## The density of states near the Fermi level, mean nearest-neighbour distance, surface energy and band gap of films with (11-20) faces as calculated

Using SIESTA 5.4.2 with PW91, the density of states near the Fermi level, mean nearest-neighbour distance, surface energy and band gap were calculated for 6 films with (11-20) faces, and the table below presents them side by side.

| crystal | crystal structure | film | DOS within 0.2 eV of the Fermi level (states/eV per atom) | mean nearest-neighbour distance (Å) | surface energy (J/m²) | band gap (eV) |
|---|---|---|---|---|---|---|
| IrRu(11-20) | R-3m | 5.4 Å | 1.291 | 2.56 | 3.09 | 0.000 |
| Zr2CN(11-20) | R-3m | 9.8 Å | 0.411 | 2.23 | 3.08 | 0.000 |
| CoCu(11-20) | WC type | 7.4 Å | 1.063 | 2.39 | 2.29 | 0.000 |
| Ti(11-20) | P6/mmm | 6.8 Å | 1.958 | 2.67 | 2.20 | 0.000 |
| Ti4PdSi(11-20) | P-6m2 | 4.5 Å | 1.912 | 2.61 | 1.90 | 0.000 |
| SiGe2Pb3(11-20) | P3m1 | 6.8 Å | 0.402 | 2.73 | 0.45 | 0.000 |

The mean nearest-neighbour distance ranges from 2.23 Å for Zr2CN(11-20) up to 2.73 Å for SiGe2Pb3(11-20), so these two crystals mark the smallest and the largest mean nearest-neighbour distance in the table. A general trend links the two properties, in that a larger mean nearest-neighbour distance usually comes with a lower surface energy. IrRu(11-20) and Zr2CN(11-20) run against this tendency. IrRu(11-20) has the larger mean nearest-neighbour distance (2.56 Å against 2.23 Å), while its surface energy of 3.09 J/m² is higher than the 3.08 J/m² of Zr2CN(11-20).